### Table of gap between filled and empty levels, change in volume per atom and distance to the site's neighbours for selenium-doped crystals

For each of 6 selenium-doped crystals, the gap between filled and empty levels, change in volume per atom and distance to the site's neighbours were calculated with r2SCAN in the unnamed plane-wave code and entered in the table below.

```
crystal   crystal structure                      defect  gap between filled and empty levels (eV)  change in volume (%)  mean distance to neighbours (Å)
GaIn2Sb3               Imm2  Se-doped, cell of 30 atoms                                       0.0                  0.21                           2.7383
Ga4PN3                P-43m  Se-doped, cell of 32 atoms                                       0.0                  4.73                           2.4413
ZnS             zinc blende  Se-doped, cell of 54 atoms                                       1.5                  1.36                           2.6298
Ge3N4                P6_3/m  Se-doped, cell of 42 atoms                                       1.6                  0.75                           1.9858
SiO2               P4_2/mnm  Se-doped, cell of 24 atoms                                       3.4                  5.96                           1.9615
Li2O                   Pnma  Se-doped, cell of 48 atoms                                       5.7                  8.02                           2.3423
```

No crystal in the table exceeds Se-doped GaIn2Sb3 in distance to the site's neighbours (2.7383 Å), and none falls below Se-doped SiO2 (1.9615 Å). On the whole, the distance to the site's neighbours is smaller where the gap between filled and empty levels is larger. An exception is Se-doped ZnS: its gap between filled and empty levels is larger than that of Se-doped Ga4PN3 (1.5 eV against 0.0 eV), yet its distance to the site's neighbours is larger (2.6298 Å against 2.4413 Å).